**The mean nearest-neighbour distance and surface energy of films with (001) faces**

With MACE-MPA-0 in MACE 0.3.16, the mean nearest-neighbour distance and surface energy were calculated for 13 films with (001) faces, and the table collects the results.

```
crystal        crystal structure    film  mean nearest-neighbour distance (Å)  surface energy (J/m²)
AuSn4(001)                  Ccce   6.5 Å                                 2.77                   0.37
BaO2(001)                 I4/mmm  16.9 Å                                 1.88                   0.40
Cu2AgSn(001)                Cmcm   4.4 Å                                 2.67                   0.66
MnS2(001)                   Pa-3  11.0 Å                                 2.25                   0.77
HfN(001)               rock salt   6.8 Å                                 2.23                   1.43
Ta2NbGe6(001)               C222  13.6 Å                                 2.69                   1.45
RuO2(001)                 rutile   4.7 Å                                 1.87                   1.74
HfTa2Si6(001)               C222   6.6 Å                                 2.61                   1.95
PtMo(001)                   Pmma  19.6 Å                                 2.72                   2.23
WMoSi4(001)             I4_1/amd   7.8 Å                                 2.57                   2.32
Rh(001)                      fcc   9.6 Å                                 2.68                   2.38
Ni(001)                      fcc   5.3 Å                                 2.42                   2.64
WMo(001)                  P2_1/m   5.2 Å                                 2.58                   3.13
```

The mean nearest-neighbour distance ranges from 1.87 Å for RuO2(001) to 2.77 Å for AuSn4(001). No clear relation between surface energy and mean nearest-neighbour distance emerges from the table.